Calculated lattice parameter a and density of crystals of space group Pa-3 that contain tellurium

For 6 crystals of space group Pa-3 that contain tellurium, the lattice parameter a and density have been calculated with LDA, using SIESTA. The results are collected in the table below. It should be stated that the mean atomic mass follows from the formula alone and is not a calculated quantity.

```
crystal	a (Å)	mean atomic mass (u)	density (g/cm³)
PdTe2	6.5787	120.54	8.44
TaTe2	6.7607	145.38	9.38
PtTe2	6.6022	150.09	10.39
ZrTe2	7.0327	115.47	6.62
ReTe2	6.4735	147.14	10.81
RuTe2	6.4018	118.76	9.02
```

Where the mean atomic mass is higher, the density is usually higher too. PdTe2 and RuTe2 form an exception: the higher mean atomic mass belongs to PdTe2 (120.54 u, compared with 118.76 u), whereas its density (8.44 g/cm³) is lower than that of RuTe2 (9.02 g/cm³). Since density is the mean atomic mass divided by the volume per atom, the larger volume per atom of PdTe2 (23.73 Å³, against 21.86 Å³ for RuTe2) more than offsets its heavier atoms and makes it the less dense crystal. With LDA, calculated volumes tend to be slightly smaller than measured values. The densities are correspondingly slightly too high.